Densities of states near the Fermi level across crystals of 5 elements

For 11 crystals of 5 elements we have calculated the densities of states near the Fermi level with PBE, and the runs were done in Quantum ESPRESSO. The results are tabulated below. The crystal structures had been relaxed beforehand with PBEsol. Mean atomic masses are worked out from the formulae alone and are not part of the computed results.

```
crystal,structure,mean atomic mass (u),DOS within 0.2 eV of the Fermi level (states/eV per atom)
KLaZrNbO6,F-43m,46,0.267
BaSrTiNbO6,P4mm,46,0.200
KLaZrBiO6,F-43m,57,0.219
CaTiPbBiO6,F-43m,60,0.199
KLaHfBiO6,F-43m,66,0.219
SrHfNbPbO6,F-43m,66,0.342
Zr3Hf2SiCN3,Imm2,71,0.309
Hf2Mo3SiCN3,Imm2,73,0.369
TiTaCo2Rh2Ru2,Pmmm,94,1.046
Y2Re4SiGeC2,Amm2,105,0.471
Y2Re4GeSnC2,Amm2,114,0.644
```

The highest density of states near the Fermi level in the table belongs to TiTaCo2Rh2Ru2 (1.046 states/eV per atom), and the lowest to CaTiPbBiO6 (0.199 states/eV per atom). Density of states near the Fermi level and mean atomic mass broadly go together here: a higher density of states near the Fermi level usually comes with a higher mean atomic mass. KLaZrNbO6 goes against this: its density of states near the Fermi level is higher than that of CaTiPbBiO6 (0.267 states/eV per atom against 0.199 states/eV per atom), yet its mean atomic mass is lower (46 u against 60 u). Mean density of states near the Fermi level: 0.241 states/eV per atom for the 6 crystals that contain oxygen, 0.568 states/eV per atom for all the others.